**Maximum shift of a host atom and outward shift of the neighbours in point defects in crystals that contain germanium**

Here we collect the maximum shift of a host atom and outward shift of the neighbours of 13 point defects in crystals that contain germanium. The values come from calculations with PET-OMAD-S, run in UPET 0.3.1.

| crystal | crystal structure | defect | max. shift of a host atom (Å) | mean outward shift of neighbours (Å) |
|---|---|---|---|---|
| Si3Ge4Pb | P-4m2 | Si-on-Ge antisite (next to 2 Pb and 2 Si), cell of 32 atoms | 0.0 | -0.04 |
| TiTa2Si4Ge2 | C2 | Si vacancy (next to 2 Ge, 7 Si, 2 Ta and 3 Ti), cell of 26 atoms | 0.1 | -0.02 |
| Si3Ge4Sn | P-43m | Si vacancy, cell of 31 atoms | 0.5 | -0.32 |
| W5Si6Ge4 | Cm | Ge vacancy (site 2 of 4), cell of 29 atoms | 0.2 | -0.04 |
| Si5Ge2SnC4 | Cm | Ge vacancy (next to 4 Si), cell of 23 atoms | 0.7 | -0.27 |
| Si2GeN4 | R3m | N vacancy (site 3 of 4), cell of 27 atoms | 0.0 | 0.03 |
| GeSn | P3m1 | Sn vacancy (site 1 of 4), cell of 31 atoms | 0.6 | -0.47 |
| Ge2BiSbTe5 | Cm | Te vacancy (site 4 of 5), cell of 35 atoms | 0.5 | -0.05 |
| W3MoSi6Ge2 | Pm | Si vacancy (next to 2 Ge, 3 Si and 5 W), cell of 23 atoms | 0.2 | -0.02 |
| Si2Ge | Cm | Ge-on-Si antisite (site 2 of 8), cell of 24 atoms | 0.0 | 0.03 |
| Pt4SiGe | Cmmm | Ge vacancy, cell of 23 atoms | 0.1 | -0.09 |
| WMoSi3Ge | P2_1/m | Si vacancy (next to 2 Ge, 2 Mo, 3 Si and 3 W), cell of 23 atoms | 0.1 | -0.02 |
| Ge9Sn | R3m | Ge vacancy (site 5 of 9), cell of 29 atoms | 0.7 | -0.40 |

Among these crystals, 4 contain tin. Their mean outward shift of the neighbours is -0.36 Å. For the rest it is -0.02 Å. Crystals with a larger maximum shift of a host atom mostly have a smaller outward shift of the neighbours. The Si vacancy in TiTa2Si4Ge2 and the Si-on-Ge antisite in Si3Ge4Pb break the pattern. The maximum shift of a host atom is 0.1 Å for the Si vacancy in TiTa2Si4Ge2 and 0.0 Å for the Si-on-Ge antisite in Si3Ge4Pb. The outward shift of the neighbours is -0.02 Å for the Si vacancy in TiTa2Si4Ge2 and -0.04 Å for the Si-on-Ge antisite in Si3Ge4Pb, so that of the Si vacancy in TiTa2Si4Ge2 is larger.